10 crystals of three elements, each with its Poisson's ratio, Young's modulus and volume per atom. The numbers come from my PBEsol calculations in VASP.

| crystal | Poisson's ratio | Young's modulus (GPa) | volume per atom (Å³) |
|---|---|---|---|
| ZrHf3N4 (P4/mmm) | 0.25 | 426.9 | 11.4 |
| WTeO6 (P4/mmm) | 0.25 | 332.2 | 13.7 |
| Ta2Hg2O7 (Fd-3m) | 0.30 | 199.2 | 13.1 |
| LiNiH2 (P4/mmm) | 0.25 | 178.4 | 6.2 |
| LaScAs2 (P4/mmm) | 0.25 | 113.4 | 24.6 |
| LiHgAs (half-Heusler) | 0.29 | 65.7 | 20.6 |
| TlBiS2 (R-3m) | 0.28 | 63.3 | 26.1 |
| Sr4Te3S (Pm-3m) | 0.24 | 59.2 | 34.0 |
| Na9Sb2P (Immm) | 0.26 | 33.9 | 24.2 |
| Cs2HgTe (Heusler) | 0.29 | 17.8 | 42.6 |

A higher Young's modulus tends to go with a smaller volume per atom, though not in every case. One exception: WTeO6 has a higher Young's modulus than LiNiH2, 332.2 GPa against 178.4 GPa, but its volume per atom is larger, 13.7 Å³ against 6.2 Å³. The tendency fails likewise for TlBiS2 and Na9Sb2P. Of the two, TlBiS2 has the higher Young's modulus (63.3 GPa versus 33.9 GPa), but its volume per atom is larger, at 26.1 Å³ versus 24.2 Å³.